## Lattice parameters a of crystals of space group Fm-3m

Calculated values of the lattice parameters a follow for 8 crystals of space group Fm-3m. The method is CHGNet 0.3.0+D3(BJ), and the program is the chgnet package. Mean atomic masses are obtained from the formulas, independently of any calculation.

| crystal | mean atomic mass (u) | a (Å) |
|---|---|---|
| Cs2LiMoF6 | 48.27 | 8.75 |
| Ba2HfTiO6 | 59.70 | 8.19 |
| K2AgBiCl6 | 60.77 | 10.64 |
| Cs2NaLaCl6 | 64.04 | 10.98 |
| Rb2AgBiCl6 | 70.05 | 10.68 |
| Cs2AgBiCl6 | 79.54 | 10.77 |
| Cs2ScInBr6 | 90.50 | 11.56 |
| Cs2InBiBr6 | 106.90 | 11.81 |

In the table, Cs2InBiBr6 has the largest lattice parameter a, at 11.81 Å, and Ba2HfTiO6 has the smallest lattice parameter a, at 8.19 Å. Crystals with a larger lattice parameter a mostly have a higher mean atomic mass as well. Cs2LiMoF6 and Ba2HfTiO6 run against this tendency. Cs2LiMoF6 has the larger lattice parameter a, 8.75 Å against 8.19 Å, but its mean atomic mass, 48.27 u, is lower than the 59.70 u of Ba2HfTiO6. The lattice parameter a increases at every step along K2AgBiCl6 10.64 Å, Rb2AgBiCl6 10.68 Å, Cs2AgBiCl6 10.77 Å, where only one element changes down a group. Of the crystals in the table, 4 contain bismuth. Their mean lattice parameter a is 10.97 Å, against 9.87 Å for the remaining ones.